**Point defects in crystals that contain silver: change in volume per atom and distance to the site's neighbours**

Each row gives one of 11 point defects in crystals that contain silver, with the change in volume per atom and distance to the site's neighbours calculated with LDA in SIESTA.

\begin{tabular}{lrrrr}
\hline
crystal & crystal structure & defect & change in volume (\%) & mean distance to neighbours (Å) \\
\hline
MgAgSb & half-Heusler & S-doped, cell of 24 atoms & -1.389 & 2.745 \\
SrAgAs & P6\_3/mmc & 25\% Cd & 1.770 & 2.609 \\
Ag2O & Cmme & 25\% N, +1.6\% biaxial strain in the (110) plane & -2.048 & 1.982 \\
AlAgSb4O12 & P2/m & 25\% Sn & -1.905 & 2.073 \\
In5AgS8 & F-43m & 10\% Zn & -1.935 & 2.510 \\
Ag2AuSn & P3m1 & 25\% Cd & 2.866 & 3.053 \\
In4Ag3 & Amm2 & 12.5\% Cd & -0.718 & 3.006 \\
AgI & rock salt & 12.5\% S & -3.795 & 2.548 \\
AlAgTe2 & R-3m & Sb-doped, cell of 28 atoms & -0.256 & 2.814 \\
CuAg5Sn2 & P2\_1/m & 12.5\% Bi & 1.192 & 2.964 \\
Ag3SbS3 & R3c & N-doped, cell of 28 atoms & -3.116 & 2.106 \\
\hline
\end{tabular}

Ag2AuSn with 25% Cd has the largest change in volume per atom in the table (2.866 %). The smallest belongs to AgI with 12.5% S (-3.795 %). Crystals with a larger change in volume per atom tend to have a larger distance to the site's neighbours, though not in every case. One exception is SrAgAs with 25% Cd. It has a larger change in volume per atom than In4Ag3 with 12.5% Cd, 1.770 % against -0.718 %, but a smaller distance to the site's neighbours, 2.609 Å against 3.006 Å. A near match in change in volume per atom (-1.905 % for AlAgSb4O12 with 25% Sn, -1.935 % for In5AgS8 with 10% Zn) comes with a clear gap in distance to the site's neighbours (2.073 Å against 2.510 Å).